Results for crystals of three elements: Debye temperature, formation energy and estimated Vickers hardness

This table holds Debye temperature, formation energy and estimated Vickers hardness of 6 crystals of three elements, each computed with PET-MAD-S 1.6 using UPET.

| crystal | structure | elastic Debye temperature (K) | formation energy (eV/atom) | estimated Vickers hardness (GPa) |
|---|---|---|---|---|
| Ga2B3N5 | Cm | 1044.7 | -0.81 | 31 |
| Al3As2P | Imm2 | 423.3 | -0.65 | 6 |
| In5As4P | R3m | 234.8 | -0.38 | 4 |
| Al6AsP5 | P3m1 | 507.2 | -0.71 | 7 |
| Al4SbAs3 | Amm2 | 347.2 | -0.49 | 5 |
| Al5As3P2 | Imm2 | 432.8 | -0.66 | 6 |

The formation energy ranges from -0.81 eV/atom for Ga2B3N5 to -0.38 eV/atom for In5As4P. Here the Debye temperature falls strictly as the formation energy rises: the one order exactly reverses the other.